**Crystals that contain vanadium: mean nearest-neighbour distance and Fermi velocity**

Collected here are 15 crystals that contain vanadium together with their mean nearest-neighbour distance and Fermi velocity, as calculated in SIESTA 5.4.2 with LDA.

```
crystal,mean nearest-neighbour distance (Å),mean Fermi velocity (×10⁵ m/s)
VSe (WC type),2.487,3.04
TaVN2 (P3m1),1.887,2.71
VPt (Pmma),2.634,3.28
ZrVC2 (P4/mmm),2.181,4.12
VPtSi (half-Heusler),2.481,1.74
VRuSi (half-Heusler),2.441,2.35
NbVPC (R3m),2.189,3.53
ZrVC (R3m),2.103,3.13
NbVCO (R3m),2.077,4.72
V2C (CdI2 type),1.996,2.28
VMoN2 (P-3m1),2.071,5.10
TaVCN (P3m1),2.118,3.00
VGeSnC (R3m),2.164,5.06
VPd (P4/mmm),2.630,3.96
TiVC2 (R-3m),2.079,4.27
```

The mean nearest-neighbour distance ranges from 1.887 Å for TaVN2 up to 2.634 Å for VPt. For these crystals, there is no evident connection between the mean nearest-neighbour distance and the Fermi velocity.